Films with (11-20) faces that contain selenium: mean nearest-neighbour distance and surface energy

Below, 9 films with (11-20) faces that contain selenium with their mean nearest-neighbour distance and surface energy, each value calculated at the PET-OMAD-S level in UPET 0.3.1.

| crystal | crystal structure | film | mean nearest-neighbour distance (Å) | surface energy (J/m²) |
|---|---|---|---|---|
| SnPbTeSe(11-20) | R3m | 4.4 Å | 2.8092 | 0.242 |
| Cd3SeS2(11-20) | P-3m1 | 5.8 Å | 2.6702 | 0.755 |
| Cd2SeS(11-20) | P3m1 | 6.3 Å | 2.5044 | 0.354 |
| BeCdTeSe(11-20) | P3m1 | 8.3 Å | 2.3354 | 0.306 |
| Mg2SeS(11-20) | P3m1 | 8.3 Å | 2.4292 | 0.487 |
| Sn2TeSe(11-20) | R-3m | 4.4 Å | 2.7981 | 0.247 |
| SnPbSe2(11-20) | R-3m | 6.5 Å | 2.8911 | 0.583 |
| Sn3Te2Se(11-20) | P-3m1 | 4.5 Å | 2.8449 | 0.249 |
| Ge2SnTe2Se(11-20) | P3m1 | 4.2 Å | 2.6949 | 0.242 |

Mean surface energy: 0.257 J/m² for the 5 crystals that contain tellurium, 0.545 J/m² for the remaining ones. Knowing the surface energy of a crystal here tells you little about its mean nearest-neighbour distance.